For 11 crystals of space group C2/m, we calculated the density and volume per atom with PET-MAD-S 1.6, using UPET. The results are collected in the table below. The mean atomic mass is not produced by the calculations but is fixed by the formula.

```
crystal      density (g/cm³)  mean atomic mass (u)  volume per atom (Å³)
Al2O3                  3.617                    20                  9.36
Ti5NbN6                5.918                    35                  9.73
ZrTi2MoC4              6.314                    41                 10.88
CaH2CClO3              2.411                    17                 11.84
WP2                    9.259                    82                 14.69
Al3Ga2                 4.488                    44                 16.31
BaAuO2                 8.380                    92                 18.15
SiSn3Se8               5.533                    85                 25.41
Ge5Pb                  6.094                    95                 25.90
Ba2Bi2Se3O2            6.587                   107                 26.93
SrCaCd4Sb4             5.931                   106                 29.80
```

Looking at the volume per atom, the largest value belongs to SrCaCd4Sb4 (29.80 Å³) and the smallest to Al2O3 (9.36 Å³). Broadly, where the mean atomic mass is higher, the volume per atom is larger too. One departure concerns Ti5NbN6 and CaH2CClO3. With 35 u, Ti5NbN6 has a higher mean atomic mass than CaH2CClO3 with 17 u, but its volume per atom is smaller: 9.73 Å³ compared with 11.84 Å³.